**Density of states near the Fermi level and work function of films with (10-10) faces**

This table holds density of states near the Fermi level and work function for 13 films with (10-10) faces, each obtained from PBE calculations run in CP2K 2026.2. Structures were relaxed beforehand with LDA.

| crystal | crystal structure | film | DOS within 0.2 eV of the Fermi level (states/eV per atom) | work function (eV) |
|---|---|---|---|---|
| Zr2HfN3(10-10) | P-3m1 | 11.0 Å | 0.36 | 3.8 |
| TiS(10-10) | NiAs type | 11.0 Å | 0.81 | 4.0 |
| WMo2(10-10) | CdI2 type | 15.3 Å | 0.62 | 4.1 |
| Nb2GaC(10-10) | P6_3/mmc | 13.4 Å | 0.52 | 4.1 |
| TiMoN2(10-10) | P-3m1 | 9.7 Å | 0.44 | 4.1 |
| GeSn(10-10) | NiAs type | 10.1 Å | 0.43 | 4.1 |
| Mo3P2C(10-10) | – | 8 Å, C at the surface | 0.61 | 4.2 |
| TaMoN2(10-10) | P-3m1 | 9.9 Å | 0.39 | 4.3 |
| TaN(10-10) | P-62m | 16.3 Å | 0.23 | 4.4 |
| Mo3AsP2(10-10) | – | 8 Å, As at the surface | 0.59 | 4.6 |
| Ag2F(10-10) | CdI2 type | 7.5 Å | 0.15 | 4.8 |
| MoP(10-10) | – | 8 Å, P at the surface | 0.64 | 4.8 |
| LiFeS2(10-10) | P-3m1 | 5.8 Å | 0.42 | 4.9 |

- Density of states near the Fermi level and work function look unrelated across these entries.
- TiS(10-10) has the highest density of states near the Fermi level in the table, 0.81 states/eV per atom, and Ag2F(10-10) the lowest, 0.15 states/eV per atom.
- Mean density of states near the Fermi level: 0.35 states/eV per atom for the 4 entries that contain nitrogen, 0.53 states/eV per atom for the rest.